**Maximum gap near the Fermi level, change in volume per atom and distance to the site's neighbours of point defects in crystals that contain sulfur**

In this section we compare 6 point defects in crystals that contain sulfur. With PBEsol in SIESTA, we calculate their maximum gap near the Fermi level, change in volume per atom and distance to the site's neighbours, which the table lists.

```
crystal	crystal structure	defect	max. gap near the Fermi level (eV)	change in volume (%)	mean distance to neighbours (Å)
Li2S	Immm	P-doped, +3.6% biaxial strain in the (110) plane, cell of 24 atoms	2.18	-0.009	2.56
ZnS	P6_3mc	Mo-doped, cell of 36 atoms	1.67	0.281	2.33
Zn2TeS	P3m1	6.25% Al	0.74	1.219	2.63
Zn2SeS	P-4m2	6.25% Al, +0.5% biaxial strain in the (001) plane	1.61	1.324	2.39
CdS	zinc blende	Te-doped, cell of 32 atoms	1.07	2.038	2.77
Zn6SeS5	P3m1	Br-doped, cell of 36 atoms	1.47	2.767	2.63
```

Crystals with a larger maximum gap near the Fermi level tend to have a smaller distance to the site's neighbours. The trend breaks for P-doped Li2S and Mo-doped ZnS. Although the maximum gap near the Fermi level of P-doped Li2S is larger (2.18 eV, compared with 1.67 eV for Mo-doped ZnS), the distance to the site's neighbours of P-doped Li2S is larger (2.56 Å, compared with 2.33 Å).